Formation energies for a set of crystals of four elements

For 15 crystals of four elements, the formation energies were calculated with N12 using VASP 6.6.1. The results are given below. The mean atomic mass is derived from the formula of each crystal and is not a calculated quantity. These calculations do not establish whether all of the crystals can be made. Some of them exist only on paper.

```
crystal	structure	formation energy (eV/atom)	mean atomic mass (u)
InCuSeS	I2_12_12_1	-0.40	72.3
Sc3Al3Ga2Ni	P-62m	-0.75	46.0
Zr2TiGeO8	I-4	-2.91	35.9
Sc3Al3Ga2Ir	P-62m	-0.85	60.8
Ca3NbVO8	Cm	-2.79	30.2
CdCu2SnTe4	I-42m	-0.19	108.6
AlGaInSb3	P3m1	-0.05	96.1
AlCd2AuSe4	I-42m	-0.45	95.6
Ga2In2Bi3As	Pmm2	0.05	133.9
AlInAu2O4	R-3m	-1.31	75.0
Zr2SiGeO8	I-4	-2.86	34.3
InCuSeS	P-4	-0.40	72.3
AlGaAu2O4	R-3m	-1.51	69.3
In6Sb3As2P	Cm	-0.07	102.9
Hf2Co4SiGe3	Amm2	-0.75	83.9
```

Ga2In2Bi3As shows the highest formation energy, 0.05 eV/atom, while Zr2TiGeO8 shows the lowest formation energy, -2.91 eV/atom. The formation energy is mostly higher where the mean atomic mass is higher, though not in every case. The tendency does not hold for AlInAu2O4 and Sc3Al3Ga2Ni. The mean atomic mass of AlInAu2O4 is higher, 75.0 u against 46.0 u, but its formation energy, -1.31 eV/atom, is lower than that of Sc3Al3Ga2Ni, -0.75 eV/atom.